**Computed values of band gaps for crystals of space group C2/m that contain sulfur**

I used GPAW with LDA to calculate the band gaps for 14 crystals of space group C2/m that contain sulfur. The table gives the values I obtained. All structures were taken from an earlier relaxation with r2SCAN. I did not calculate the mean atomic mass, since it can be worked out from the chemical formula alone.

| crystal | mean atomic mass (u) | band gap (eV) |
|---|---|---|
| Pb2SO5 | 65.81 | 3.0 |
| NaLiY2S4 | 42.00 | 2.0 |
| Cs8TeSeS2 | 111.16 | 1.6 |
| Li2YScS4 | 34.50 | 1.5 |
| Li2ScSbS4 | 38.60 | 1.1 |
| Pb6Te3Se2S | 151.33 | 0.5 |
| GaInS3 | 56.14 | 0.4 |
| Pb10SeS9 | 121.98 | 0.2 |
| Mg2Zn2SiGeS8 | 38.33 | 0.0 |
| Sn2Pb3S5 | 101.93 | 0.0 |
| Nb2S5 | 49.44 | 0.0 |
| Hg4SeS3 | 122.19 | 0.0 |
| Na2Cu4S3 | 44.04 | 0.0 |
| TiW2SnS8 | 65.89 | 0.0 |

The mean atomic mass is almost equal for Pb2SO5 (65.81 u) and TiW2SnS8 (65.89 u). Their band gap, however, differs clearly: 3.0 eV for Pb2SO5 and 0.0 eV for TiW2SnS8. I could not find any clear relation between the mean atomic mass and the band gap in this table. For the 3 crystals that contain lithium, I got a mean band gap of 1.5 eV, compared with 0.5 eV for all other crystals in the table.